We have now completed PET-OMAD-S calculations in UPET for 19 films that contain tantalum, and the table below gives the resulting surface energy and mean nearest-neighbour distance for each of them.

```
crystal         crystal structure    film  surface energy (J/m²)  mean nearest-neighbour distance (Å)
TaVO5(010)                 P2_1/m   9.3 Å                    0.7                                 1.79
TaPbSe2(11-20)              P-6m2   6.8 Å                    0.9                                 2.63
TaInSe2(11-20)              P-6m2   8.5 Å                    0.9                                 2.63
Ti2TaBi(110)               P4/mmm   9.8 Å                    1.3                                 2.76
TaNbW2O8(010)                Cmm2  10.5 Å                    1.6                                 1.95
Ta2NbGe6(001)                C222  13.6 Å                    1.8                                 2.63
TiTaC2(110)                P4/mmm   8.8 Å                    1.8                                 2.12
TaNbC2(11-20)               P-6m2   5.5 Å                    2.2                                 2.06
TiTaRu2(110)               P4/mmm   4.4 Å                    2.3                                 2.56
Ta2NbSi6(001)                C222  19.8 Å                    2.3                                 2.56
TiTaC(110)                   Imma   6.5 Å                    2.3                                 2.09
Zr2TaGe2(100)              P4/mbm   3.5 Å                    2.4                                 2.71
TaAs(100)                  I4_1md   5.2 Å                    2.5                                 2.57
Ta2Si(101)                 I4/mcm   9.7 Å                    2.7                                 2.57
Ta5Nb(100)                   P2/m   5.7 Å                    2.8                                 2.71
TaNbN2(100)                  Imm2   4.4 Å                    3.0                                 2.08
TaN(11-20)                WC type   5.8 Å                    3.0                                 2.09
Ta2NbCN2(010)                Amm2   4.6 Å                    3.1                                 1.97
HfTa4C5(100)                 C2/m   4.6 Å                    4.1                                 2.06
```

The mean nearest-neighbour distance and the surface energy do not appear to be connected in any clear way for these crystals. The surface energy ranges from 0.7 J/m² for TaVO5(010) up to 4.1 J/m² for HfTa4C5(100). The 3 crystals that contain nitrogen have a mean surface energy of 3.0 J/m², against 2.0 J/m² for the remaining ones. TiTaC(110) and HfTa4C5(100) have almost the same mean nearest-neighbour distance (2.09 Å and 2.06 Å), yet their surface energy differs clearly, at 2.3 J/m² and 4.1 J/m².